### Bulk modulus, minimum optical phonon frequency and transverse speed of sound for a set of crystals of space group P2/m

The table below lists the bulk modulus, minimum optical phonon frequency and transverse speed of sound of 12 crystals of space group P2/m, as calculated with MACE-MPA-0 in MACE.

\begin{tabular}{lrrr}
\hline
crystal & bulk modulus (GPa) & min. optical phonon at Γ (cm⁻¹) & transverse speed of sound (km/s) \\
\hline
HfNb3 & 143.54 & 66.86 & 1.4 \\
InCu2BiO4 & 95.62 & 22.71 & 2.0 \\
Fe2CoPt & 190.17 & 55.87 & 2.2 \\
HfCd4SnO8 & 131.91 & 61.17 & 2.4 \\
ZrNb2Re & 206.63 & 131.89 & 2.5 \\
Fe2NiPt & 200.48 & 77.34 & 2.5 \\
FeNiPdPt & 197.98 & 69.42 & 2.6 \\
TaNbMo2 & 252.53 & 138.48 & 2.6 \\
Ni2Pt3Ru5 & 279.38 & 75.83 & 3.0 \\
Ni5Pd & 202.60 & 100.42 & 3.0 \\
Li2GaInO4 & 106.80 & 28.87 & 3.3 \\
TaVC2 & 304.36 & 102.43 & 4.2 \\
\hline
\end{tabular}

At one end of the range lies TaNbMo2, whose minimum optical phonon frequency of 138.48 cm⁻¹ is the highest in the table. At the other end lies InCu2BiO4, with 22.71 cm⁻¹. On the whole, a higher bulk modulus is accompanied by a higher minimum optical phonon frequency, though some exceptions occur. If Ni2Pt3Ru5 is compared with ZrNb2Re, the tendency is seen to be reversed. The bulk modulus of Ni2Pt3Ru5 (279.38 GPa) is higher than that of ZrNb2Re (206.63 GPa), whereas its minimum optical phonon frequency (75.83 cm⁻¹) is lower than that of ZrNb2Re (131.89 cm⁻¹). The 3 crystals that contain oxygen have a mean minimum optical phonon frequency of 37.58 cm⁻¹, whereas the mean for the others is 90.95 cm⁻¹.